### Table of maximum gap near the Fermi level, distance to the site's neighbours and change in volume per atom for point defects in crystals that contain zinc

Here are maximum gap near the Fermi level, distance to the site's neighbours and change in volume per atom for 6 point defects in crystals that contain zinc. The calculations used PBE+D3(BJ) and were carried out in CP2K.

| crystal | crystal structure | defect | max. gap near the Fermi level (eV) | mean distance to neighbours (Å) | change in volume (%) |
|---|---|---|---|---|---|
| MgZn2Cd2Te5 | Imm2 | 20% As | 0.77 | 2.5582 | -4.74 |
| Zn4Se3S | Cm | 16.7% As | 1.09 | 2.4181 | -0.20 |
| ZnTe | zinc blende | 6.25% Al | 1.13 | 2.6820 | 1.22 |
| Zn6SeS5 | P3m1 | Al-doped, cell of 36 atoms | 1.29 | 2.2935 | 1.42 |
| Zn5CdS6 | R3m | 20% Al | 1.50 | 2.3249 | 1.75 |
| ZnCd2HgTe4 | I-4 | Bi-doped, cell of 32 atoms | 0.61 | 3.0589 | 2.40 |

The change in volume per atom ranges from -4.74 % for MgZn2Cd2Te5 with 20% As to 2.40 % for Bi-doped ZnCd2HgTe4. The maximum gap near the Fermi level does not follow the change in volume per atom in any clear way here.